# Point defects in crystals that contain phosphorus: computed change in volume per atom and distance to the site's neighbours

We calculate the change in volume per atom and distance to the site's neighbours of 8 point defects in crystals that contain phosphorus with GFN1-xTB, using tblite, and collect the results in the table below.

```
crystal,crystal structure,defect,change in volume (%),mean distance to neighbours (Å)
In5As2P2N,R3m,25% Se,1.6,2.66
Al2AsP,R3m,"In-doped, cell of 28 atoms",1.5,2.64
Ga2AsP,Cm,"Sn-doped, +2% biaxial strain in the (010) plane, cell of 32 atoms",1.2,2.64
Ga2InP3,Cm,"Sn-doped, −3.6% biaxial strain in the (11-20) plane, cell of 24 atoms",2.1,2.62
GaInAsP,P3m1,"Zn-doped, cell of 32 atoms",-0.9,2.49
Al2Ga2SbP3,R3m,"As-doped, cell of 32 atoms",-1.1,2.42
Ga3As2P,P3m1,"Be-doped, cell of 24 atoms",-3.7,2.32
AlInP2,R3m,"Si-doped, cell of 28 atoms",-1.9,2.27
```

The change in volume per atom is largest for Sn-doped Ga2InP3, at 2.1 %, and smallest for Be-doped Ga3As2P, at -3.7 %. The distance to the site's neighbours and the change in volume per atom tend to move together: where the distance to the site's neighbours is larger, the change in volume per atom is usually larger too. A comparison of In-doped Al2AsP and Sn-doped Ga2InP3 runs against this tendency. In-doped Al2AsP has the larger distance to the site's neighbours of the two (2.64 Å against 2.62 Å), while its change in volume per atom (1.5 %) is smaller than that of Sn-doped Ga2InP3 (2.1 %).